### Defect formation energy and maximum shift of a host atom of point defects in crystals that contain tin

The defect formation energy and maximum shift of a host atom of 10 point defects in crystals that contain tin, calculated at the PBEsol level with VASP, are listed in the table.

| crystal | crystal structure | defect | defect formation energy (eV) | max. shift of a host atom (Å) |
|---|---|---|---|---|
| Si7Sn | Cmm2 | Si vacancy (site 2 of 5), cell of 23 atoms | 2.12 | 1.97 |
| TaSnS2 | P6_3/mmc | Ta interstitial, cell of 33 atoms | 1.21 | 1.74 |
| Si3Sn | C2/m | Sn interstitial, cell of 33 atoms | 1.00 | 1.44 |
| ZrSn2S6 | – | S vacancy (next to 2 Sn and 1 Zr), sheet, cell of 26 atoms | 1.57 | 0.50 |
| Li2CdGe2Sn | R3m | Cd vacancy, cell of 23 atoms | 1.56 | 0.29 |
| Si14GeSn | P-42m | Ge interstitial, cell of 33 atoms | 2.96 | 0.17 |
| Si3Ge3Sn2 | Cm | Ge-on-Sn antisite (next to 2 Ge, 1 Si and 1 Sn), cell of 32 atoms | −0.13 | 0.13 |
| CdSnTe2 | R-3m | Cd vacancy, cell of 27 atoms | 0.70 | 0.10 |
| Si8GeSn3 | P31m | Ge-on-Si antisite (next to 1 Ge, 2 Si and 1 Sn), cell of 36 atoms | −0.12 | 0.04 |
| Ta6SnPb | Pm-3 | Ta-on-Sn antisite, cell of 32 atoms | −0.31 | 0.03 |

Among the crystals listed, the Ge interstitial in Si14GeSn exhibits the highest defect formation energy, at 2.96 eV, while the Ta-on-Sn antisite in Ta6SnPb exhibits the lowest, at −0.31 eV. A higher defect formation energy is generally accompanied by a larger maximum shift of a host atom, although the trend is not strict. One counterexample is found in the Ge interstitial in Si14GeSn, whose defect formation energy is higher than that of the Ta interstitial in TaSnS2 (2.96 eV against 1.21 eV) while its maximum shift of a host atom is smaller (0.17 Å against 1.74 Å). A further exception was found for the Cd vacancy in Li2CdGe2Sn and the Sn interstitial in Si3Sn. The higher defect formation energy was obtained for the Cd vacancy in Li2CdGe2Sn (1.56 eV against 1.00 eV), yet its maximum shift of a host atom (0.29 Å) is smaller than that of the Sn interstitial in Si3Sn (1.44 Å).